### Crystals of three elements and their density, elastic constant C11 and minimum optical phonon frequency

I ran 9 crystals of three elements through MACE at the MACE-MPA-0 level. The table gives their density, elastic constant C11 and minimum optical phonon frequency. The mean atomic mass column comes straight from the formula, not from the calculations.

```
crystal         structure  density (g/cm³)  C11 (GPa)  min. optical phonon at Γ (cm⁻¹)  mean atomic mass (u)
Si3GeC                R3m              3.4     135.08                               58                  33.8
MgTiO3                R-3              3.8     318.52                              211                  24.0
MgCu5O6              P3m1              5.2     163.69                               35                  36.5
AlRuO3   cubic perovskite              6.0     310.26                             -334                  35.2
Zr5C2O3              R-3m              6.9     369.21                               65                  52.8
LaZnRu2          P6_3/mmc              9.1     153.42                               28                 101.6
CoPdGe           P6_3/mmc              9.7     124.61                               33                  79.3
Ta2MnFe            P4/mmm             13.8     386.03                               97                 118.2
W2MoN3              P-6m2             14.2     734.45                              112                  84.3
```

If you sort by minimum optical phonon frequency, the elastic constant C11 mostly rises along with it. A higher minimum optical phonon frequency tends to mean a higher elastic constant C11. The trend breaks for Si3GeC and AlRuO3. Their minimum optical phonon frequencies are 58 cm⁻¹ and -334 cm⁻¹, their elastic constants C11 135.08 GPa and 310.26 GPa. So Si3GeC has the higher minimum optical phonon frequency but a lower elastic constant C11. The minimum optical phonon frequency ranges from -334 cm⁻¹ for AlRuO3 to 211 cm⁻¹ for MgTiO3.

A minus sign in the phonon table marks an imaginary frequency. Where you see one, the structure is not stable as given.